Films with (11-20) faces that contain oxygen: ionisation energy and mean nearest-neighbour distance

The table below lists the ionisation energy and mean nearest-neighbour distance of 7 films with (11-20) faces that contain oxygen, calculated with PBE in VASP.

```
crystal         crystal structure    film  ionisation energy (eV)  mean nearest-neighbour distance (Å)
ScAlO3(11-20)                 R3c  10.2 Å                   6.649                               1.9033
MgSiO3(11-20)                 R3c   7.3 Å                   6.648                               1.7319
SrSb2O6(11-20)              P-31m   5.4 Å                   6.545                               1.9927
KBrO3(11-20)                  R3m  12.1 Å                   6.544                               1.9133
LuAlO3(11-20)                 R3c   5.2 Å                   6.057                               1.9229
MgZnO2(11-20)                R-3m   6.1 Å                   4.950                               2.0113
InCuO2(11-20)                 R3m   5.2 Å                   4.551                               1.9576
```

A tendency can be observed for the ionisation energy to be lower in crystals whose mean nearest-neighbour distance is larger, though not without exceptions. Compared with LuAlO3(11-20), SrSb2O6(11-20) has the larger mean nearest-neighbour distance (1.9927 Å against 1.9229 Å) and nevertheless the higher ionisation energy (6.545 eV against 6.057 eV), contrary to the tendency. Among these crystals, the mean nearest-neighbour distance is largest for MgZnO2(11-20) (2.0113 Å) and smallest for MgSiO3(11-20) (1.7319 Å).